Here are 9 films that contain tin, each with its ionisation energy, band gap and electron affinity as calculated by PBE0@PBE. The calculations were run in GPAW. Before these calculations, each structure was relaxed with another method, PBE.

```
crystal         crystal structure    film  ionisation energy (eV)  band gap (eV)  electron affinity (eV)
GeSnO4(010)                P2_1/c   7.5 Å                   9.210           3.21                    6.00
SnSiO4(010)                  Cmmm   9.8 Å                   8.726           3.62                    5.11
GeSnN2(010)                  Ima2  11.7 Å                   5.121           1.90                    3.22
Cs2SnI6(111)                Fm-3m  13.9 Å                   6.807           1.93                    4.87
ZrSnO4(001)              I4_1/amd   3.4 Å                   7.380           2.33                    5.05
ZnSnO3(10-11)                 R-3   8.9 Å                   8.642           3.48                    5.16
Rb2SnF6(10-10)              P-3m1  21.4 Å                   9.700           8.20                    1.50
SnS2(001)                   Fd-3m  13.2 Å                   7.026           2.41                    4.61
CdSn2O3(100)                 C2/m  13.7 Å                   5.040           2.68                    2.36
```

Of all the crystals in the table, Rb2SnF6(10-10) has the largest band gap, at 8.20 eV, and GeSnN2(010) has the smallest, at 1.90 eV. As a rule of thumb, the band gap follows the ionisation energy here. A crystal whose ionisation energy is higher mostly has a band gap that is larger. One exception is Cs2SnI6(111). Its ionisation energy of 6.807 eV is higher than the 5.040 eV of CdSn2O3(100), but its band gap, at 1.93 eV, is smaller than that of CdSn2O3(100), at 2.68 eV.